Calculated with r2SCAN in VASP: effective electron mass and minimum direct gap of 16 crystals that contain carbon. Before these calculations, all structures had been relaxed with PBEsol. Mean atomic mass is a property of the formula, not a result of these runs.

```
crystal     structure  mean atomic mass (u)  electron mass (mₑ)  minimum direct gap (eV)
Na2Mg2CS         P4mm                  23.1               0.215                    1.349
Si4PbC5           I-4                  38.0               0.342                    2.757
SiSnC2         P6_3mc                  42.7               0.348                    2.703
HfSi3C4          P3m1                  38.8               0.448                    1.224
Si3PbC4            Cm                  42.4               0.455                    1.879
TiSiC2          P-4m2                  25.0               0.513                    0.829
Ag2SeC2SN2         Pm                  47.4               0.520                    2.738
Si2CO6           C222                  18.2               0.535                    6.731
TiSiC2         P6_3mc                  25.0               0.665                    1.473
ZnCO3            R-3c                  25.1               0.695                    5.264
Au2SeC2SN2         Pm                  69.6               1.132                    2.574
HfSi5C6          P3m1                  32.6               1.304                    1.596
CuBiC2O6          R-3                  39.3               1.496                    1.193
Cu2SeC2SN2         Pm                  36.3               1.771                    2.300
LaCuC2O6          R-3                  32.2               1.859                    1.352
CaMgC2O6          R-3                  18.4               1.935                    6.152
```

- The effective electron mass ranges from 0.215 mₑ for Na2Mg2CS to 1.935 mₑ for CaMgC2O6.
- Here the effective electron mass varies without a clear connection to the mean atomic mass.
- HfSi3C4 and CuBiC2O6 have nearly the same mean atomic mass, 38.8 u and 39.3 u. Their effective electron mass differs clearly: 0.448 mₑ against 1.496 mₑ.

Calculations of this kind do not show whether all these crystals can be made. Some exist only on paper.